**Density and formation energy for a set of crystals of space group Fmm2**

The 10 crystals of space group Fmm2 in the table are listed with their density and formation energy. These were obtained from calculations with PBE in VASP 6.6.1.

```
crystal	density (g/cm³)	formation energy (eV/atom)
ZnCd3Se2S2	4.941	-0.65
TaWMo	15.328	-0.08
Al3InAs2P2	3.612	-0.47
Cu3BiP2Cl2	5.280	-0.14
Li2Ag2Sn2SbAs3	5.442	-0.19
TiTaAl9W	5.818	-0.30
Cs2Ag2IBr5	4.562	-0.99
Sr2Ru2N3F3	4.277	-1.31
W3Si5Ge	10.099	-0.25
LiCd5Ag6Sn4	8.193	-0.02
```

In most cases, a crystal whose formation energy is higher also has a higher density. An exception: Al3InAs2P2, with a higher formation energy than Cs2Ag2IBr5 (-0.47 eV/atom against -0.99 eV/atom), has a density of 3.612 g/cm³, which is lower than the 4.562 g/cm³ of Cs2Ag2IBr5.

These results do not establish that each crystal can be made. Some of the structures exist only on paper.